# Computed volume per atom and density for crystals of space group I4/mmm

We calculated the volume per atom and density of 16 crystals of space group I4/mmm with AM05, using SIESTA 5.4.2, and list them in the following table. The mean atomic mass is not a calculated result but follows from the chemical formula.

| crystal | volume per atom (Å³) | mean atomic mass (u) | density (g/cm³) |
|---|---|---|---|
| Bi4As | 28.435 | 182.2 | 10.6 |
| Hf2Ag | 19.794 | 155.0 | 13.0 |
| AlPt2 | 14.333 | 139.0 | 16.1 |
| Cs5Sr2Sb3 | 47.959 | 120.5 | 4.2 |
| Zr2Ag | 20.614 | 96.8 | 7.8 |
| SrPd2Ge2 | 19.635 | 89.1 | 7.5 |
| Ba3Pb2O7 | 17.284 | 78.2 | 7.5 |
| Ti2Ag | 16.662 | 67.9 | 6.8 |
| YIn4N5 | 13.186 | 61.8 | 7.8 |
| CaFe2As2 | 15.862 | 60.3 | 6.3 |
| BaAl4 | 22.860 | 49.1 | 3.6 |
| NbAl3 | 15.572 | 43.5 | 4.6 |
| Sc2SeO2 | 14.529 | 40.2 | 4.6 |
| YSc2N3 | 12.357 | 36.8 | 4.9 |
| YSc4N5 | 11.896 | 33.9 | 4.7 |
| Na2NiO2 | 19.028 | 27.3 | 2.4 |

AlPt2 has the highest density (16.1 g/cm³) and Na2NiO2 the lowest density (2.4 g/cm³). Crystals with a higher mean atomic mass tend to have a higher density as well. The trend does not hold for Cs5Sr2Sb3 and YIn4N5, among others: Cs5Sr2Sb3 has the higher mean atomic mass of the two (120.5 u against 61.8 u) but a lower density (4.2 g/cm³ against 7.8 g/cm³). Although the atoms of Cs5Sr2Sb3 are heavier, its density is below that of YIn4N5. Its volume per atom of 47.959 Å³, compared with 13.186 Å³ for YIn4N5, accounts for this. Going down the group, the density rises at each step: Ti2Ag 6.8 g/cm³, Zr2Ag 7.8 g/cm³, Hf2Ag 13.0 g/cm³.